# Calculated volume per atom and density of crystals that contain aluminium

Each of the 9 crystals that contain aluminium in the table was calculated with PBEsol in GPAW, and the rows give the resulting volume per atom and density.

| crystal | structure | volume per atom (Å³) | density (g/cm³) |
|---|---|---|---|
| TiAl10W | P312 | 15.579 | 4.5 |
| AlBBiAs | R3m | 21.793 | 6.1 |
| Al9NiAgIr | P4mm | 14.878 | 5.6 |
| Al6Cu2Ru | Cmcm | 16.177 | 4.4 |
| AlBSb2 | R3m | 23.222 | 5.0 |
| Al2Cu | Cmmm | 14.342 | 4.5 |
| RbKAlGaH8 | P2/m | 11.921 | 2.7 |
| AlH2F | P4/mmm | 10.562 | 1.9 |
| AlGa4InAs6 | P3m1 | 23.811 | 5.1 |

As a rule, where the density is higher, the volume per atom is larger too. AlBBiAs and AlGa4InAs6 go against this tendency: AlBBiAs has the higher density (6.1 g/cm³ against 5.1 g/cm³), yet its volume per atom is smaller, 21.793 Å³ against 23.811 Å³. To obtain the density, divide the mean atomic mass (in u) by the volume per atom (in Å³) and multiply the result by 1.6605. This gives g/cm³.